# Crystals of space group Cmcm: calculated effective electron mass and band gap

This table holds calculated values, not measured ones: the effective electron mass and band gap of 7 crystals of space group Cmcm, obtained with GLLB-SC in GPAW. Before these calculations, I relaxed the crystal structures with PBEsol. Unlike the other columns, the mean atomic mass follows from the formula alone.

| crystal | mean atomic mass (u) | electron mass (mₑ) | band gap (eV) |
|---|---|---|---|
| CuAgO | 62.47 | 2.0 | 1.3 |
| MgZr2O5 | 35.84 | 1.9 | 7.5 |
| CsCu2Cl3 | 61.06 | 0.5 | 4.7 |
| K2AuAs | 87.52 | 0.4 | 2.4 |
| TlCl | 119.91 | 0.3 | 4.0 |
| CsCu2I3 | 106.78 | 0.3 | 3.9 |
| InI | 120.86 | 0.2 | 1.6 |

Of all the crystals here, CuAgO has the largest effective electron mass (2.0 mₑ), while InI has the smallest (0.2 mₑ). As a tendency, the effective electron mass falls as the mean atomic mass rises in this table. Compare CuAgO with MgZr2O5. Although CuAgO has the higher mean atomic mass, 62.47 u against 35.84 u, its effective electron mass of 2.0 mₑ is larger than that of MgZr2O5, 1.9 mₑ.